## Results for change in volume per atom and distance to the site's neighbours of point defects in crystals that contain tungsten

The change in volume per atom and distance to the site's neighbours of 9 point defects in crystals that contain tungsten have been calculated with PBE+D3(BJ), using GPAW. The results are collected in the following table.

```
crystal   crystal structure                      defect  change in volume (%)  mean distance to neighbours (Å)
TaW3Se8                Pmm2                    12.5% Bi                 3.976                            2.993
WMoS4                 P-6m2  As-doped, cell of 24 atoms                -0.262                            2.533
W3MoSe8               P-6m2  As-doped, cell of 36 atoms                -0.639                            2.531
WSeS                  P-3m1  As-doped, cell of 24 atoms                 0.028                            2.529
TaWS4                 P-6m2  Nb-doped, cell of 24 atoms                -0.138                            2.453
WMoSeS3                P3m1                     8.33% P                -0.929                            2.427
ReWMo2S8               Pmm2                     12.5% P                -3.361                            2.422
WMoTeSe3               P3m1   P-doped, cell of 36 atoms                -1.180                            2.416
W4Te3Se5               P3m1                     6.67% P                -0.598                            2.409
```

A tendency is seen for the change in volume per atom to rise with the distance to the site's neighbours: a larger distance to the site's neighbours mostly goes with a larger change in volume per atom. This tendency is not followed by As-doped WMoS4 and As-doped WSeS. Although As-doped WMoS4 has the larger distance to the site's neighbours (2.533 Å, compared with 2.529 Å for As-doped WSeS), its change in volume per atom of -0.262 % is smaller than the 0.028 % of As-doped WSeS. As-doped W3MoSe8 and Nb-doped TaWS4 also depart from the tendency. Although a larger distance to the site's neighbours is obtained for As-doped W3MoSe8 (2.531 Å, compared with 2.453 Å for Nb-doped TaWS4), its change in volume per atom of -0.639 % is smaller than the -0.138 % found for Nb-doped TaWS4. For TaW3Se8 with 12.5% Bi a change in volume per atom of 3.976 % was obtained, the largest in the set, and for ReWMo2S8 with 12.5% P one of -3.361 %, the smallest.